For 10 crystals of space group P-43m, the table gives maximum zone-centre phonon frequency without LO shift, Young's modulus and density. The values come from PET-OMAD-S calculations run in UPET.

| crystal | max. phonon at Γ, no LO shift (cm⁻¹) | Young's modulus (GPa) | density (g/cm³) |
|---|---|---|---|
| TaCu3S4 | 410 | 61.52 | 5.173 |
| HfNb3C4 | 704 | 155.92 | 7.364 |
| Cu3PSe4 | 331 | 74.03 | 5.573 |
| In7Au4Sn | 148 | 38.61 | 10.089 |
| InB3P4 | 656 | 178.56 | 3.851 |
| Mg3ZnSe4 | 297 | 42.29 | 3.744 |
| Na2Mg3Te4 | 272 | 16.67 | 3.478 |
| Zn4Te3Se | 190 | 62.03 | 5.653 |
| AlB3As4 | 641 | 174.78 | 4.689 |
| Y3ZnTlP4 | 299 | 24.17 | 4.203 |

At the top of the range in Young's modulus stands InB3P4 with 178.56 GPa. At the bottom stands Na2Mg3Te4 with 16.67 GPa. As a rule, the entries with a higher Young's modulus are also those with a higher maximum zone-centre phonon frequency without LO shift. The trend does not hold for Zn4Te3Se and Y3ZnTlP4. Although the Young's modulus of Zn4Te3Se is higher (62.03 GPa versus 24.17 GPa), its maximum zone-centre phonon frequency without LO shift is lower (190 cm⁻¹ versus 299 cm⁻¹). The tendency also fails for In7Au4Sn and Na2Mg3Te4. Although In7Au4Sn has the higher Young's modulus of the two (38.61 GPa versus 16.67 GPa), its maximum zone-centre phonon frequency without LO shift is lower: 148 cm⁻¹ against 272 cm⁻¹. Split by whether they contain zinc, the crystals differ in mean Young's modulus: 42.83 GPa for those 3, 100.01 GPa for the others.